The table lists 19 crystals that contain tellurium together with their band gap, effective hole mass and mean nearest-neighbour distance. All values were calculated with r2SCAN+rVV10 in VASP 6.6.1.

```
crystal	structure	band gap (eV)	hole mass (mₑ)	mean nearest-neighbour distance (Å)
PbTeO3	P2_1/m	2.61	2.28	2.005
Mo4TeSe3S4	Pm	0.89	0.95	2.458
WMo3Te4Se3S	Pm	0.93	1.32	2.563
WMoTe2Se2	P3m1	0.85	1.05	2.601
Mg3BeTe4	P-43m	2.91	0.45	2.603
MoTeSe	P-6m2	0.55	0.99	2.630
W3Te4Se2	P3m1	0.43	0.63	2.664
WMo3Te6Se2	P3m1	0.38	0.67	2.665
MoTe2	P6_3/mmc	0.87	1.35	2.724
Ge4Te3Se	Pm	0.32	0.13	2.736
Ge3Te2Se	P3m1	0.57	0.21	2.758
GeSnTeS	R3m	0.46	0.13	2.767
Sn8TeSe7	Cm	0.81	0.37	2.768
GeSb2Te2S2	R3m	0.83	0.37	2.790
GeSb2Te2Se2	R3m	0.60	0.38	2.855
Sn3Sb6Te7Se5	P1	0.35	0.22	2.930
GeBiSbTe4	Pm	0.34	0.57	2.957
GeBi3SbTe7	P3m1	0.66	0.15	3.045
SrMgTe2	P4/mmm	0.48	0.29	3.185
```

For most crystals here, the mean nearest-neighbour distance and the effective hole mass change in opposite directions. A larger mean nearest-neighbour distance usually comes with a smaller effective hole mass. GeBiSbTe4 and Ge4Te3Se go against this tendency. GeBiSbTe4 has the larger mean nearest-neighbour distance of the two (2.957 Å and 2.736 Å), but its effective hole mass of 0.57 mₑ is larger than that of Ge4Te3Se, which is 0.13 mₑ. These results come from calculations alone. They do not show that all of the crystals can be made, and some have only ever existed on paper.